### Elastic constant C13, longitudinal speed of sound and Poisson's ratio of crystals that contain cadmium

Table below has 14 crystals that contain cadmium. Columns: elastic constant C13, longitudinal speed of sound and Poisson's ratio. All values calculated with PBEsol in GPAW.

| crystal | C13 (GPa) | longitudinal speed of sound (km/s) | Poisson's ratio |
|---|---|---|---|
| MgZnCd2O4 (P3m1) | 88.2 | 5.103 | 0.382 |
| CdZnS2 (P-4m2) | 60.9 | 4.718 | 0.344 |
| ScCdPS (R3m) | 52.1 | 4.642 | 0.411 |
| AlGaCdS4 (I-4) | 34.5 | 4.444 | 0.270 |
| Zn2Cd2SeS3 (P3m1) | 45.0 | 4.433 | 0.346 |
| MgCdSe2 (P-4m2) | 44.2 | 3.942 | 0.363 |
| Cd2SeS (I-42d) | 51.4 | 3.875 | 0.368 |
| MgCd2Te2S (I-4m2) | 39.5 | 3.602 | 0.363 |
| ZnCdTe2 (P-4m2) | 38.6 | 3.481 | 0.323 |
| AlCd2AgTe4 (I-42m) | 39.5 | 3.438 | 0.345 |
| MgCdTe2 (P-4m2) | 33.8 | 3.408 | 0.352 |
| CsCd4P3 (P4/mmm) | 16.7 | 3.226 | 0.272 |
| Cd2Hg2Te3Se (P3m1) | 29.7 | 2.989 | 0.359 |
| KCdBi (P4/nmm) | 12.8 | 2.436 | 0.289 |

For elastic constant C13, MgZnCd2O4 is at the top with 88.2 GPa and KCdBi at the bottom with 12.8 GPa. Longitudinal speed of sound and elastic constant C13 tend to rise together here. There are exceptions.

One case that does not fit: AlGaCdS4 against Cd2SeS. The longitudinal speed of sound of AlGaCdS4 is higher (4.444 km/s against 3.875 km/s). Its elastic constant C13 is lower (34.5 GPa against 51.4 GPa). Mean elastic constant C13 for the 4 crystals that contain zinc: 58.2 GPa. For the rest: 35.4 GPa.